A table of calculated distance to the site's neighbours and change in volume per atom for point defects in crystals that contain germanium

Using VASP and LDA, we determined the distance to the site's neighbours and change in volume per atom of 15 point defects in crystals that contain germanium. The table summarizes these results.

| crystal | crystal structure | defect | mean distance to neighbours (Å) | change in volume (%) |
|---|---|---|---|---|
| ZnGeN2 | R3m | S-doped, cell of 28 atoms | 2.3078 | 5.7 |
| Pd3PtSi2Ge2 | Pm | 25% Pb | 2.7741 | 4.3 |
| Si2GeSn3N8 | Pm | Sb-doped, cell of 28 atoms | 2.0123 | 4.1 |
| V3Ge | Pm-3n | 16.7% Mo | 2.7316 | 2.6 |
| Si5Ge4Sn | Imm2 | 20% Ga | 2.4229 | 1.3 |
| MgGeN2 | Pna2_1 | 6.25% C | 2.0226 | 1.1 |
| GeO2 | P3_221 | 16.7% Al | 1.7452 | 0.9 |
| WSiGe | I4mm | 11.1% Ta | 2.6657 | 0.7 |
| Si2Ge | P3m1 | As-doped, cell of 36 atoms | 2.4357 | 0.3 |
| TaSi3Ge4 | P-43m | 8.33% Al | 2.4990 | 0.2 |
| Zn4Si3GeN8 | P-4 | Al-doped, cell of 32 atoms | 1.9070 | 0.1 |
| SiGeSn2 | P3m1 | 6.25% In | 2.6789 | −0.3 |
| Mg2Ge | antifluorite | Al-doped, cell of 48 atoms | 2.6301 | −0.7 |
| PdPt3Si2Ge2 | Pm | 25% Al | 2.6376 | −0.8 |
| Si2Ge2SnC | P3m1 | Al-doped, cell of 24 atoms | 2.1364 | −2.3 |

The distance to the site's neighbours and the change in volume per atom did not follow each other in any evident way.